Table of crystals of space group C2/m with maximum atomic spin moment, formation energy and volume per atom

Below are maximum atomic spin moment, formation energy and volume per atom for 7 crystals of space group C2/m. All numbers come from our own PBE+U calculations in VASP.

```
crystal      max. spin moment of an atom (μB)  formation energy (eV/atom)  volume per atom (Å³)
Sr2MgMn2F10                               4.7                      -3.583                 13.88
Ta6CrAg2O18                               2.0                      -2.815                 15.34
K2Fe3SnF12                                3.8                      -2.771                 17.43
Sr2Cr3O8                                  2.2                      -2.491                 13.19
MnAg2Sn2F14                               4.5                      -2.393                 15.17
Li2TaFe3O8                                4.3                      -2.259                 11.25
CoNiGeO4                                  2.7                      -1.660                 10.62
```

Among these crystals, CoNiGeO4 shows the highest formation energy (-1.660 eV/atom), while Sr2MgMn2F10 shows the lowest (-3.583 eV/atom). We see a general tendency for a larger volume per atom to go with a lower formation energy. Not every pair follows the pattern. For K2Fe3SnF12 and Sr2MgMn2F10, the volumes per atom are 17.43 Å³ and 13.88 Å³, so K2Fe3SnF12 has the larger volume per atom, yet the formation energies are -2.771 eV/atom and -3.583 eV/atom, and the formation energy of K2Fe3SnF12 is the higher one.